# Work function, density of states near the Fermi level and maximum atomic spin moment of films that contain vanadium

This table shows the work function, density of states near the Fermi level and maximum atomic spin moment of 8 films that contain vanadium. None of the values is measured: all were calculated in SIESTA with LDA. These calculations start from structures that had been relaxed with PBE, not with the method used for the values themselves.

| crystal | crystal structure | film | work function (eV) | DOS within 0.2 eV of the Fermi level (states/eV per atom) | max. spin moment of an atom (μB) |
|---|---|---|---|---|---|
| TiVO4(100) | I-4m2 | 5.7 Å | 4.992 | 0.366 | 0.79 |
| VBiN2F2(010) | Cmmm | 15.1 Å | 4.982 | 0.602 | 0.84 |
| VWMoSi2Ge(100) | – | 8 Å, V at the surface | 3.846 | 0.811 | 0.88 |
| VCoCu(100) | I4mm | 7.5 Å | 4.145 | 1.280 | 1.20 |
| VO2(100) | P4_2/mnm | 9.2 Å | 5.938 | 0.465 | 1.31 |
| Nb5V2Mn3(010) | – | 11 Å, V at the surface | 4.488 | 1.171 | 1.45 |
| TaVO4(100) | Cmmm | 6.6 Å | 4.751 | 0.334 | 1.46 |
| VAg3(111) | Cu3Au type | 9.5 Å | 4.573 | 0.998 | 3.01 |

Of all the crystals listed, VO2(100) has the largest work function, at 5.938 eV. The smallest work function belongs to VWMoSi2Ge(100), at 3.846 eV. Crystals with a larger work function tend to have a lower density of states near the Fermi level. The tendency is not without exceptions. Compare VO2(100) with TaVO4(100): the work function of VO2(100), 5.938 eV, is larger than the 4.751 eV of TaVO4(100), and yet the density of states near the Fermi level of VO2(100), 0.465 states/eV per atom, is higher than that of TaVO4(100), 0.334 states/eV per atom. If we take the 3 crystals that contain oxygen, their mean work function is 5.227 eV. For the remaining crystals it is 4.407 eV.